## Films with (110) faces: minimum direct gap, electron affinity and ionisation energy

For 9 films with (110) faces, the minimum direct gap, electron affinity and ionisation energy were calculated at the PBEsol+D3(BJ) level using SIESTA. The results are collected in the following table.

```
crystal,crystal structure,film,minimum direct gap (eV),electron affinity (eV),ionisation energy (eV)
CaSO4(110),F-43m,6.0 Å,5.404,2.1,7.5
MgZnO2(110),P4/mmm,17.0 Å,2.936,2.8,4.4
ZnSe(110),zinc blende,10.0 Å,2.003,3.8,5.8
MgO(110),rock salt,7.5 Å,1.904,2.4,4.3
InSb(110),–,"9 Å, Sb at the surface",0.909,3.7,4.5
In2SbAs(110),–,"9 Å, As at the surface",0.735,4.0,4.7
In2SbP(110),–,"9 Å, P at the surface",0.607,4.2,4.8
HgS(110),zinc blende,16.7 Å,0.451,5.2,5.6
ZnO(110),rock salt,12.1 Å,0.202,4.8,4.9
```

The electron affinity and the ionisation energy show no clear relation in this table. The ionisation energy is highest for CaSO4(110) and lowest for MgO(110), at 7.5 eV and 4.3 eV respectively.